Crystals of space group Pmm2 that contain arsenic: lattice parameters a

We calculated the lattice parameters a of 11 crystals of space group Pmm2 that contain arsenic. The method was PET-OMat-S+D3(BJ), and the program was UPET 0.3.1. The column for mean atomic mass needs no calculation. The formula of each crystal determines it.

| crystal | a (Å) | mean atomic mass (u) |
|---|---|---|
| GaIn3SbAs3 | 4.3145 | 95.1 |
| GaInAsP | 4.0596 | 72.6 |
| In3AsP2 | 4.2176 | 80.2 |
| AlGaAsP | 3.9353 | 50.7 |
| AlGaSbAs | 4.1874 | 73.3 |
| AlInAsP | 4.0616 | 61.9 |
| SrPbAsI | 4.3884 | 124.2 |
| Al5GaAs6 | 4.0120 | 54.5 |
| SrPbAsBr | 4.3332 | 112.4 |
| CaMgAsI | 4.5026 | 66.6 |
| GaIn3AsP3 | 4.1138 | 72.8 |

There is a tendency for lattice parameter a and mean atomic mass to move in the same direction. Crystals with a larger lattice parameter a mostly show a higher mean atomic mass. The trend does not hold for CaMgAsI and In3AsP2. CaMgAsI has a larger lattice parameter a than In3AsP2 (4.5026 Å and 4.2176 Å). Its mean atomic mass of 66.6 u is still lower than the 80.2 u of In3AsP2. The 4 crystals that contain aluminium have a mean lattice parameter a of 4.0491 Å. For the others, the mean is 4.2757 Å.